Below are calculated values of the band gap and density for 11 crystals that contain tellurium. The method throughout was HSE06, run in the unnamed plane-wave code. No calculation was needed for the mean atomic mass, which is fixed by the formula.

```
crystal             mean atomic mass (u)  band gap (eV)  density (g/cm³)
Al3AgP2Te2 (P-4m2)                  63.2            1.2             4.17
MgTe (rock salt)                    76.0            1.1             4.84
Ca2ZnTe3 (P6_322)                   88.1            0.2             4.87
ZnAl2Te4 (P-42m)                    90.0            2.3             4.85
ZnTe (NiAs type)                    96.5            0.0             6.73
YCuTe2 (I-42d)                     101.9            2.1             5.02
GeSn2Te4 (C2/m)                    117.2            0.0             6.26
Mg2CdHg2Te5 (C222)                 120.0            1.4             5.75
HfTiTe2 (P-62m)                    120.4            0.0             9.04
InTe (I4/mmm)                      121.2            0.0             6.74
Lu2GeTe (I-42d)                    137.5            0.9             6.32
```

There is a general tendency in the table for a larger band gap to go with a lower density, although it does not hold for every pair. YCuTe2 goes against this: its band gap is larger than that of MgTe (2.1 eV against 1.1 eV), yet its density is higher (5.02 g/cm³ against 4.84 g/cm³).